Calculated density of states near the Fermi level and volume per atom of crystals that contain silicon

For 9 crystals that contain silicon, the table lists density of states near the Fermi level and volume per atom as calculated at the PBEsol level in VASP. The mean atomic mass is not a calculated result but follows directly from the formula.

| crystal | mean atomic mass (u) | DOS within 0.2 eV of the Fermi level (states/eV per atom) | volume per atom (Å³) |
|---|---|---|---|
| NiSi (Pmmn) | 43.39 | 0.3 | 11.31 |
| CoPd3SiGe3 (Pm) | 78.02 | 0.3 | 14.68 |
| Hf3PtSi4 (Pm) | 105.36 | 0.3 | 16.41 |
| LaYPt4Si4 (Cmmm) | 112.05 | 0.4 | 17.83 |
| TaNiSiGe (Pm) | 85.09 | 0.4 | 14.31 |
| ZrHf3Si4 (Pmmm) | 92.38 | 0.4 | 17.12 |
| Ni6SiTe2 (I4mm) | 70.60 | 0.6 | 13.80 |
| NbWSi2 (Pmc2_1) | 83.23 | 0.7 | 14.60 |
| Co2Si (P-62m) | 48.65 | 0.9 | 10.88 |

I see a general tendency for mean atomic mass and volume per atom to increase together. The tendency does not hold for TaNiSiGe and CoPd3SiGe3. Although TaNiSiGe has the higher mean atomic mass, 85.09 u compared with 78.02 u, its volume per atom of 14.31 Å³ is smaller than the 14.68 Å³ of CoPd3SiGe3. The volume per atom ranges from 10.88 Å³ for Co2Si to 17.83 Å³ for LaYPt4Si4.